**Calculated maximum gap near the Fermi level and maximum atomic spin moment of nitrogen-doped crystals that contain oxygen**

Calculations with r2SCAN in VASP 6.6.1 gave the maximum gap near the Fermi level and maximum atomic spin moment of the 10 nitrogen-doped crystals that contain oxygen shown below.

```
crystal    crystal structure                            defect  max. gap near the Fermi level (eV)  max. spin moment of an atom (μB)
MnHO2                 P2_1/c         N-doped, cell of 32 atoms                                0.59                             3.723
Tl2O                       –  N-doped, sheet, cell of 36 atoms                                0.74                             0.489
MgZn3O4                 P3m1         N-doped, cell of 32 atoms                                1.08                             0.388
Nb4Ag2O11                R3c         N-doped, cell of 34 atoms                                1.83                             0.325
Lu2TaNbO8                 P2         N-doped, cell of 24 atoms                                2.08                             0.483
SbAsO4                     –  N-doped, sheet, cell of 24 atoms                                2.32                             0.605
AlInO3              P6_3/mmc         N-doped, cell of 30 atoms                                2.46                             0.436
Li3NbO4                I-43m         N-doped, cell of 32 atoms                                2.50                             0.514
LuScSi2O7                 C2         N-doped, cell of 33 atoms                                2.54                             0.570
HfO2                  P2_1/c         N-doped, cell of 24 atoms                                3.10                             0.502
```

The maximum gap near the Fermi level ranges from 0.59 eV for N-doped MnHO2 to 3.10 eV for N-doped HfO2. No clear relation between maximum atomic spin moment and maximum gap near the Fermi level is apparent in this table. The maximum atomic spin moment hardly separates N-doped Tl2O (0.489 μB) from N-doped Lu2TaNbO8 (0.483 μB). Their maximum gaps near the Fermi level, 0.74 eV and 2.08 eV, differ distinctly.